Crystals of space group Cm: effective electron mass and effective hole mass

Table lists 12 crystals of space group Cm with effective electron mass and effective hole mass, calculated with GLLB-SC in GPAW. Before the runs, all structures had been relaxed with PBEsol. Mean atomic mass is not a calculated result. It follows from the formula.

```
crystal        electron mass (mₑ)  hole mass (mₑ)  mean atomic mass (u)
Ge2BiSbTe5                  0.127           0.076                   124
Al2GaIn3As3P3               0.107           0.220                    65
MgCd2HgTe4                  0.104           0.232                   120
Cd2TeS                      0.120           0.354                    96
MgZn2CdSe4                  0.144           0.365                    73
GaInN2                      0.104           0.367                    53
HgPb5Te5S                   0.335           0.386                   159
Zn3Cd3SeS5                  0.173           0.423                    64
MgZnSe2                     0.187           0.465                    62
Al3BN4                      0.416           0.829                    18
MgZnO2                      0.360           1.201                    30
GaInO3                      0.251           1.633                    47
```

Where the effective hole mass is larger, the effective electron mass is mostly larger too. GaInN2 vs Ge2BiSbTe5: the effective hole mass of GaInN2 is larger (0.367 mₑ vs 0.076 mₑ), its effective electron mass smaller (0.104 mₑ vs 0.127 mₑ). Contrary to the trend. MgZnSe2 and HgPb5Te5S also go against the trend: MgZnSe2 has the larger effective hole mass (0.465 mₑ vs. 0.386 mₑ), but its effective electron mass is smaller (0.187 mₑ vs. 0.335 mₑ). Mean effective electron mass: 0.135 mₑ for the 4 crystals that contain cadmium, 0.236 mₑ for the others.